**Calculated mean nearest-neighbour distance and formation energy of crystals of four elements**

We calculate the mean nearest-neighbour distance and formation energy of 16 crystals of four elements with PET-OMat-S in UPET, and the following table reports the results.

| crystal | mean nearest-neighbour distance (Å) | formation energy (eV/atom) |
|---|---|---|
| Cs2MnCuI6 (P-3m1) | 3.11 | −0.9145 |
| MnInNiPt (F-43m) | 2.71 | −0.2509 |
| Ba2Pd4Si3P (P4mm) | 2.70 | −0.6725 |
| TiTaNb5Ru7 (Amm2) | 2.66 | −0.2789 |
| CdPbAsP (Cc) | 2.63 | 0.0610 |
| Ni2Cu3PtIr3 (P31m) | 2.59 | 0.0410 |
| MgNiAsCl (P-6m2) | 2.51 | −0.2393 |
| TaNbMoP3 (P3m1) | 2.51 | −0.8452 |
| Zn6TeSe3S2 (P2) | 2.46 | −0.5197 |
| Li2ZrNiS4 (P2/m) | 2.40 | −1.1348 |
| Mg4Cu4Se3S5 (R3m) | 2.37 | −0.6768 |
| MgHfCu2Se4 (P-3m1) | 2.36 | −0.5832 |
| CoCuSiGe (Pmc2_1) | 2.33 | −0.1155 |
| Ti3Nb2C2N3 (Imm2) | 2.16 | −1.1669 |
| HfMoSi2C4 (P3m1) | 1.95 | 0.0569 |
| AlInBN3 (P3m1) | 1.77 | −0.3760 |

- Cs2MnCuI6 shows the largest mean nearest-neighbour distance in the table (3.11 Å), while AlInBN3 shows the smallest (1.77 Å).
- In this table the mean nearest-neighbour distance and the formation energy show no clear relation.
- The mean nearest-neighbour distance hardly separates Mg4Cu4Se3S5 from CoCuSiGe (2.37 Å against 2.33 Å), but the formation energy does: −0.6768 eV/atom for Mg4Cu4Se3S5, −0.1155 eV/atom for CoCuSiGe.